**Effective electron mass, bulk modulus and transverse speed of sound across crystals that contain cadmium**

Below are effective electron mass, bulk modulus and transverse speed of sound of 7 crystals that contain cadmium. None of the values is measured. They were computed in VASP 6.6.1 with PBEsol.

```
crystal     structure  electron mass (mₑ)  bulk modulus (GPa)  transverse speed of sound (km/s)
Cd4Te3S          Pmm2               0.057               45.27                               1.6
MgZnCdTe3        P3m1               0.100               41.46                               1.7
Mg2ZnCdSe4       P3m1               0.125               51.96                               1.9
MgCdSeS            Cm               0.153               54.09                               2.0
ZnIn4CdO8       F-43m               0.164              144.49                               2.7
MgZn3Cd2S6       P31m               0.170               67.06                               2.4
ZnAlCdAgS4        I-4               0.176               72.09                               2.3
```

The trend is positive. A higher bulk modulus usually comes with a higher transverse speed of sound. Cd4Te3S goes against this trend. Its bulk modulus is higher than that of MgZnCdTe3, 45.27 GPa against 41.46 GPa. Yet its transverse speed of sound is lower, 1.6 km/s against 1.7 km/s. ZnIn4CdO8 has the highest transverse speed of sound in the table: 2.7 km/s. Cd4Te3S has the lowest: 1.6 km/s.